**On the change in volume per atom and distance to the site's neighbours of point defects in crystals that contain arsenic**

Calculations with revPBE+D3(BJ) in CP2K gave the change in volume per atom and distance to the site's neighbours listed here for 7 point defects in crystals that contain arsenic.

```
crystal,crystal structure,defect,change in volume (%),mean distance to neighbours (Å)
LaAs,rock salt,12.5% Ca,-0.767,3.0334
Al4Sb3As,P-43m,"Zn-doped, cell of 32 atoms",-0.281,2.5719
Al4As3P,P-43m,"Zn-doped, cell of 32 atoms",-0.105,2.4109
B2SbAs,R3m,"Sn-doped, cell of 28 atoms",-0.057,2.2189
In6As5P,Pm,"Se-doped, cell of 24 atoms",1.446,2.7412
Al5GaAs6,Pmm2,"Sn-doped, cell of 24 atoms",2.359,2.6001
In4As3P,Amm2,25% Pb,5.147,2.7344
```

The values showed no evident connection between distance to the site's neighbours and change in volume per atom.